The following table contains calculated band gaps for 9 crystals that contain magnesium. The calculations used PBE as implemented in Quantum ESPRESSO 7.5. The mean atomic mass is not a result of the calculations. It follows from the chemical formula.

\begin{tabular}{lrr}
\hline
crystal & mean atomic mass (u) & band gap (eV) \\
\hline
YMgTl (P-62m) & 105.86 & 0.000 \\
MgNiBi (half-Heusler) & 97.33 & 0.000 \\
MgCd4Se5 (R3m) & 86.88 & 0.710 \\
Mg2Pb (antifluorite) & 85.27 & 0.000 \\
MgSiSb2 (I-42d) & 73.98 & 0.792 \\
Mg2Cd4SeS5 (P3m1) & 61.46 & 1.429 \\
Mg2Sn3O5 (C2/m) & 48.47 & 0.000 \\
Mg2SiSn2O8 (C2/m) & 34.01 & 2.281 \\
Mg4ZrSi2SnN8 (P1) & 29.71 & 2.296 \\
\hline
\end{tabular}

Crystals with a higher mean atomic mass generally have a smaller band gap. MgCd4Se5 departs from this tendency: its mean atomic mass is higher than that of Mg2Sn3O5 (86.88 u against 48.47 u), yet its band gap is larger (0.710 eV against 0.000 eV). The 3 crystals in the table that contain silicon differ in mean band gap from the others: 1.790 eV compared with 0.356 eV.